Summary of computed distance to the site's neighbours, substitution energy and change in volume per atom for point defects in crystals that contain molybdenum

Listed below are the distance to the site's neighbours, substitution energy and change in volume per atom of 13 point defects in crystals that contain molybdenum, each computed at the r2SCAN+rVV10 level with VASP.

| crystal | crystal structure | defect | mean distance to neighbours (Å) | substitution energy (eV) | change in volume (%) |
|---|---|---|---|---|---|
| WMoTe2Se2 | P3m1 | S-doped, cell of 36 atoms | 2.42 | -0.4 | -0.49 |
| WMoTe4 | P-6m2 | Se-doped, cell of 24 atoms | 2.55 | -0.6 | -1.11 |
| MoPI | P6_3mc | Te-doped, cell of 24 atoms | 2.73 | -0.4 | -0.11 |
| TiMoTe2S2 | P-6m2 | Sc-doped, cell of 24 atoms | 2.58 | -1.7 | 2.28 |
| Nb2WMoSe8 | Pmm2 | Br-doped, cell of 24 atoms | 2.69 | -0.8 | 0.31 |
| W3MoTe4Se4 | Pm | Cl-doped, cell of 24 atoms | 2.66 | -0.8 | -1.71 |
| Mo2TeSeS2 | P3m1 | N-doped, cell of 36 atoms | 1.99 | 1.3 | -1.09 |
| WMoTeSe3 | Cm | Sb-doped, cell of 24 atoms | 2.75 | 2.1 | 0.84 |
| NbMoTeSe3 | P3m1 | Sc-doped, cell of 24 atoms | 2.75 | -0.8 | 1.47 |
| Mo4Te7Se | P3m1 | As-doped, cell of 36 atoms | 2.52 | 0.7 | -1.50 |
| Mo4Te5Se3 | Pm | Br-doped, cell of 24 atoms | 2.65 | 0.8 | 0.70 |
| MoTe2 | P6_3/mmc | Li-doped, cell of 24 atoms | 2.83 | 1.7 | 1.83 |
| Mo2Te2SeS | P3m1 | Bi-doped, cell of 24 atoms | 3.10 | 4.2 | 4.73 |

- The largest distance to the site's neighbours in the set belonged to Bi-doped Mo2Te2SeS, at 3.10 Å, while N-doped Mo2TeSeS2 had the smallest distance to the site's neighbours, at 1.99 Å.
- On the whole, the distance to the site's neighbours and the change in volume per atom rose together: crystals whose distance to the site's neighbours was larger mostly also had a larger change in volume per atom.
- The trend was broken by Te-doped MoPI and Sc-doped TiMoTe2S2: although the distance to the site's neighbours was larger for Te-doped MoPI (2.73 Å) than for Sc-doped TiMoTe2S2 (2.58 Å), the change in volume per atom of Te-doped MoPI was smaller, at -0.11 % against 2.28 %.
- With 2.55 Å and 2.58 Å, Se-doped WMoTe4 and Sc-doped TiMoTe2S2 hardly differed in distance to the site's neighbours. Their change in volume per atom, however, was -1.11 % and 2.28 %.

Defect energies were calculated for neutral defects, with atoms exchanged with the pure elements.